With r2SCAN in the unnamed plane-wave code, the density, volume per atom and band gap were calculated for 10 crystals of space group Imm2. The results are listed in the table. The mean atomic mass was not calculated here. It is given by the chemical formula alone.

\begin{tabular}{lrrrr}
\hline
crystal & density (g/cm³) & volume per atom (Å³) & band gap (eV) & mean atomic mass (u) \\
\hline
In5Sb2P3 & 5.177 & 29.20 & 0.000 & 91.1 \\
Ga3SbAs2 & 5.396 & 24.66 & 0.505 & 80.1 \\
Mg2ZnIn & 4.551 & 20.87 & 0.000 & 57.2 \\
Mg6Zn5In & 4.221 & 19.26 & 0.000 & 49.0 \\
Zr3Mn3Ir3Si2Ge & 10.926 & 14.49 & 0.953 & 95.3 \\
AlCuAg & 7.669 & 14.32 & 0.000 & 66.1 \\
GaIn2N3 & 6.714 & 14.07 & 0.348 & 56.9 \\
Ti3WCN & 7.673 & 12.75 & 0.000 & 58.9 \\
HfNb3N4 & 9.599 & 11.10 & 0.000 & 64.2 \\
Ta3WMoC5 & 13.553 & 10.82 & 0.000 & 88.3 \\
\hline
\end{tabular}

On the whole, the density is lower in crystals whose volume per atom is larger. The trend is not without exceptions. One exception is In5Sb2P3 compared with Mg6Zn5In: In5Sb2P3 has the larger volume per atom of the two (29.20 Å³ against 19.26 Å³), yet its density is higher (5.177 g/cm³ against 4.221 g/cm³). In5Sb2P3 is denser than Mg6Zn5In, although its volume per atom is larger. This is explained by the mass of its atoms. Their mean mass is 91.1 u, against 49.0 u for Mg6Zn5In. Since density is mean atomic mass divided by volume per atom, the heavier atoms account for the difference. At the top of the range in density stands Ta3WMoC5, with 13.553 g/cm³. At the bottom stands Mg6Zn5In, with 4.221 g/cm³.